### Results for crystals of space group P-1 that contain bromine: lattice parameter c, mean nearest-neighbour distance and lattice parameter b

The table below lists 8 crystals of space group P-1 that contain bromine with their lattice parameter c, mean nearest-neighbour distance and lattice parameter b. All values were calculated with PET-OMat-S+D3(BJ) in UPET 0.3.1.

<table>
<tr><th>crystal</th><th>c (Å)</th><th>mean nearest-neighbour distance (Å)</th><th>b (Å)</th></tr>
<tr><td>RbIn2AgBr8</td><td>7.4908</td><td>2.727</td><td>7.37</td></tr>
<tr><td>Cd3Br4Cl2</td><td>6.8472</td><td>2.722</td><td>6.84</td></tr>
<tr><td>NbSe2Br2</td><td>7.2858</td><td>2.552</td><td>6.71</td></tr>
<tr><td>MoTe4Br</td><td>7.6326</td><td>2.758</td><td>7.64</td></tr>
<tr><td>MgZnBr3Cl</td><td>7.4569</td><td>2.577</td><td>7.45</td></tr>
<tr><td>H2C9S2Br2N2</td><td>10.2825</td><td>1.402</td><td>8.08</td></tr>
<tr><td>NbSeSBr2</td><td>7.3045</td><td>2.467</td><td>6.62</td></tr>
<tr><td>Re3Te2Se2Br</td><td>9.4457</td><td>2.574</td><td>6.86</td></tr>
</table>

On the whole, a larger lattice parameter c tends to come with a larger lattice parameter b. This does not hold for NbSeSBr2 and Cd3Br4Cl2. The lattice parameter c of NbSeSBr2 is larger (7.3045 Å against 6.8472 Å), but its lattice parameter b of 6.62 Å is smaller than the 6.84 Å of Cd3Br4Cl2. Of all crystals here, Cd3Br4Cl2 comes out with the smallest lattice parameter c, 6.8472 Å. At the other end is H2C9S2Br2N2, with 10.2825 Å.